# Table of maximum shift of a host atom and density of states near the Fermi level for point defects in crystals that contain mercury

Below are maximum shift of a host atom and density of states near the Fermi level for 9 point defects in crystals that contain mercury. All numbers come from PBEsol calculations run in the unnamed code.

| crystal | crystal structure | defect | max. shift of a host atom (Å) | DOS within 0.4 eV of the Fermi level (states/eV per atom) |
|---|---|---|---|---|
| Cs2HgGeCl6 | Amm2 | Hg interstitial, cell of 31 atoms | 1.0 | 0.06 |
| Li4MgHg2Ge | R3m | Li vacancy (next to 3 Ge, 4 Hg, 4 Li and 3 Mg), cell of 31 atoms | 0.3 | 0.27 |
| CaHg | Cmmm | Ca-on-Hg antisite, +1% biaxial strain in the (110) plane, cell of 32 atoms | 0.2 | 0.63 |
| ZnFe2HgSb4 | P-3m1 | Zn-on-Sb antisite (site 3 of 4), cell of 48 atoms | 0.2 | 0.81 |
| ScZrHg6 | P-6m2 | Zr-on-Hg antisite (site 1 of 2), cell of 24 atoms | 0.2 | 0.63 |
| Y3Hf3CoHg2 | Amm2 | Y-on-Hf antisite (next to 2 Co), cell of 27 atoms | 0.2 | 1.12 |
| KHg2 | Imma | K vacancy, cell of 23 atoms | 0.1 | 0.46 |
| LiHg3 | P6_3/mmc | Li vacancy, +1.2% biaxial strain in the (0001) plane, cell of 23 atoms | 0.1 | 0.30 |
| Ti4HgPbC2 | P-6m2 | Hg-on-Pb antisite, cell of 32 atoms | 0.0 | 0.51 |

Of all entries, the Y-on-Hf antisite in Y3Hf3CoHg2 has the highest density of states near the Fermi level (1.12 states/eV per atom) and the Hg interstitial in Cs2HgGeCl6 the lowest (0.06 states/eV per atom). The density of states near the Fermi level and the maximum shift of a host atom do not follow each other in any clear way here.